The table lists the surface energy, mean nearest-neighbour distance and work function of 12 films that contain carbon, calculated with r2SCAN in VASP 6.6.1.

| crystal | crystal structure | film | surface energy (J/m²) | mean nearest-neighbour distance (Å) | work function (eV) |
|---|---|---|---|---|---|
| Zn2C(001) | P4_2/mnm | 6.6 Å | 1.37 | 1.95 | 5.1 |
| ZrTiCN(110) | P4/mmm | 4.5 Å | 1.48 | 2.13 | 2.7 |
| Si2GeC(110) | I-42d | 5.3 Å | 1.53 | 1.97 | 4.9 |
| SiC(100) | C2/m | 5.0 Å | 1.92 | 1.69 | 4.5 |
| Nb2CS(11-20) | P6_3/mmc | 6.5 Å | 2.07 | 2.23 | 4.1 |
| W6C5(110) | C2/m | 13.1 Å | 2.20 | 2.07 | 4.2 |
| Zr2CS(11-20) | P6_3/mmc | 8.5 Å | 2.35 | 2.33 | 3.1 |
| Sc2CO(10-10) | R-3m | 5.6 Å | 2.89 | 2.09 | 3.8 |
| Ta2W2CN3(100) | Imm2 | 7.3 Å | 3.12 | 2.12 | 4.7 |
| TaNbC(11-20) | P3m1 | 4.7 Å | 3.37 | 2.10 | 3.5 |
| Hf2CN(11-20) | R-3m | 6.4 Å | 3.43 | 2.13 | 3.3 |
| Ta3CN2(010) | Amm2 | 9.0 Å | 3.63 | 2.04 | 4.6 |

The work function ranges from 2.7 eV for ZrTiCN(110) to 5.1 eV for Zn2C(001). As the work function increases, the mean nearest-neighbour distance tends to decrease. Take Ta2W2CN3(100) and W6C5(110). The work function of Ta2W2CN3(100) is larger, 4.7 eV against 4.2 eV, but its mean nearest-neighbour distance, 2.12 Å, is larger than that of W6C5(110), 2.07 Å.